**Maximum atomic spin moment and density of crystals that contain neodymium**

Listed below are maximum atomic spin moment and density of 10 crystals that contain neodymium. All values were calculated with PBEsol using VASP.

| crystal | max. spin moment of an atom (μB) | density (g/cm³) |
|---|---|---|
| Nd2CrFeO6 (P4/mmm) | 3.04 | 7.564 |
| LiNdSO (P4/nmm) | 2.84 | 5.183 |
| NdCN2F (Cmcm) | 2.84 | 5.483 |
| LaNdFeO4 (I4mm) | 2.75 | 7.087 |
| Nd2NiSnO6 (P4/mmm) | 3.06 | 7.743 |
| Li3Nd2Ag (R-3m) | 3.39 | 5.223 |
| CaNdMg4 (F-43m) | 3.29 | 2.849 |
| Na2NdBiSb (P4/nmm) | 3.32 | 5.927 |
| Nd2GaAu2Bi (P-6m2) | 3.18 | 11.108 |
| NdFeS3 (cubic perovskite) | 3.11 | 5.436 |

The table shows no clear tendency connecting density with maximum atomic spin moment. For the 4 crystals that contain oxygen, the maximum atomic spin moment averages 2.92 μB. The remaining crystals average 3.19 μB. Not all of these crystals are necessarily possible to make, which these calculations cannot show, and some exist only on paper.